## Mean nearest-neighbour distance and shear modulus for a set of crystals that contain cobalt

Here we collect calculated values of the mean nearest-neighbour distance and shear modulus for 14 crystals that contain cobalt. Every value comes from EAM calculations run in LAMMPS.

```
crystal,structure,mean nearest-neighbour distance (Å),shear modulus (GPa)
CoAu,P4/mmm,2.681,49
CoCuAg2,Ama2,2.654,34
CoNiPd2,P2/m,2.639,56
CoCuPt2,P2/m,2.615,59
CoNi2Pt3,C2/m,2.598,61
Co3NiCu5Pt,P4mm,2.522,60
Co3NiCu4,P4/mmm,2.516,65
Fe2Co3Ni,P3m1,2.510,49
FeCo4,C2/m,2.508,52
FeCoNi5Pt,Immm,2.504,70
Fe2Co2Ni3Pt,I4mm,2.495,56
FeCo2Ni4Pt,P4mm,2.492,64
CoNi5Cu2,Pm,2.489,78
Fe5Co2,Fmmm,2.458,73
```

For the shear modulus, the extremes are CoNi5Cu2 (78 GPa) and CoCuAg2 (34 GPa), the former being the highest and the latter the lowest. The shear modulus and the mean nearest-neighbour distance tend to move in opposite directions: a higher shear modulus mostly goes with a smaller mean nearest-neighbour distance. One case running against this is CoCuPt2, whose shear modulus (59 GPa) exceeds that of Fe2Co3Ni (49 GPa) while its mean nearest-neighbour distance (2.615 Å) is larger than that of Fe2Co3Ni (2.510 Å).